Using PBEsol as implemented in the unnamed plane-wave code, the transverse speed of sound and mean nearest-neighbour distance were calculated for 14 crystals of space group Pmmm. The results are shown below.

```
crystal	transverse speed of sound (km/s)	mean nearest-neighbour distance (Å)
ZrHfTi2N4	4.65	2.1851
MnZnNiRh	2.77	2.5270
MnAlNiRh	3.04	2.5281
VWB4	4.63	1.9257
NiCuPd4Sn2	2.35	2.6836
Al4NiPtIrRu	2.98	2.5344
NiCu2Pd3Sn2	2.13	2.6833
Al4NiPt2Ru	2.52	2.5571
IrRuWMo	3.20	2.7338
ZnAgPt2	1.77	2.7051
Nb3AgPtW3	2.05	2.7600
Al4CoNi2Rh	3.54	2.4791
Pb2TeSe	1.83	3.0902
Sr2ScMnO5F	4.22	2.0693
```

On the whole, the mean nearest-neighbour distance decreases as the transverse speed of sound increases. A case that runs against it is IrRuWMo, whose transverse speed of sound of 3.20 km/s exceeds the 2.52 km/s of Al4NiPt2Ru, while its mean nearest-neighbour distance of 2.7338 Å is larger than the value for Al4NiPt2Ru, 2.5571 Å.